# Calculated elastic constant C13, elastic constant C33, volume per atom and Young's modulus of crystals of space group P-6m2

Given: the elastic constant C13, elastic constant C33, volume per atom and Young's modulus of 8 crystals of space group P-6m2, as calculated with rVV10 in VASP.

| crystal | C13 (GPa) | C33 (GPa) | volume per atom (Å³) | Young's modulus (GPa) |
|---|---|---|---|---|
| B2PN | 0 | 34.0 | 12.642 | 102.98 |
| WMoS4 | 13 | 59.4 | 18.559 | 93.40 |
| GePbC2 | 9 | 26.5 | 19.000 | 75.07 |
| NbWS4 | 12 | 61.8 | 19.282 | 76.47 |
| WMoSe4 | 14 | 56.3 | 21.474 | 79.62 |
| WMoTe4 | 14 | 50.4 | 26.764 | 66.28 |
| W3MoTe8 | 15 | 52.5 | 26.802 | 69.00 |
| NbWTe4 | 17 | 47.1 | 27.504 | 57.85 |

As a tendency, the volume per atom is larger where the elastic constant C13 is higher. WMoS4 and GePbC2 go against it. Although the elastic constant C13 of WMoS4 (13 GPa) is higher than that of GePbC2 (9 GPa), its volume per atom (18.559 Å³) is smaller than the 19.000 Å³ of GePbC2. Averaged over the 3 crystals that contain tellurium, the volume per atom is 27.023 Å³, against 18.191 Å³ for the others.